## Calculated gap between filled and empty levels and maximum atomic spin moment for point defects in crystals that contain chlorine

We calculated gap between filled and empty levels and maximum atomic spin moment for 12 point defects in crystals that contain chlorine with HSE06@PBE, running GPAW. The values follow. All calculations use structures relaxed with PBEsol.

```
crystal     crystal structure                                                                      defect  gap between filled and empty levels (eV)  max. spin moment of an atom (μB)
Li6BrCl5                 P2/m                                  Cl vacancy (site 2 of 3), cell of 23 atoms                                     0.818                               0.0
BaClF                  P4/nmm                                                Cl vacancy, cell of 23 atoms                                     1.096                               0.0
LiCl                     Immm  Li interstitial, +1.6% biaxial strain in the (110) plane, cell of 33 atoms                                     1.460                               0.0
BaPCl                      Cc                              12.5% S, −3% biaxial strain in the (001) plane                                     0.769                               0.1
Li4NCl                   C2/m       Pb-doped, −1.5% biaxial strain in the (10-10) plane, cell of 24 atoms                                     0.843                               0.1
Sr2NCl                   R-3m        Sr vacancy, +1% biaxial strain in the (0001) plane, cell of 27 atoms                                     0.842                               0.2
Cs2BrCl                P4/mmm  Cl interstitial, +1.2% biaxial strain in the (001) plane, cell of 33 atoms                                     1.403                               0.2
Li5BrCl4                 Immm                                           Cl interstitial, cell of 31 atoms                                     1.655                               0.2
Ba2BrClF2                P4mm                                            H interstitial, cell of 25 atoms                                     2.954                               0.2
AlCl3                       –                                                             16.7% Se, sheet                                     1.802                               0.4
K2PtCl6                 Fm-3m                                                Cl vacancy, cell of 35 atoms                                     1.843                               0.5
Cs2LiInCl6              Fm-3m                                                                     8.33% O                                     2.614                               0.5
```

Gap between filled and empty levels ranges from 0.769 eV for BaPCl with 12.5% S to 2.954 eV for the H interstitial in Ba2BrClF2. Crystals with a larger gap between filled and empty levels mostly have a larger maximum atomic spin moment as well. The tendency fails for the Li interstitial in LiCl and the Sr vacancy in Sr2NCl: gap between filled and empty levels 1.460 eV against 0.842 eV, maximum atomic spin moment 0.0 μB against 0.2 μB. The crystal with the larger gap between filled and empty levels, the Li interstitial in LiCl, has the smaller maximum atomic spin moment.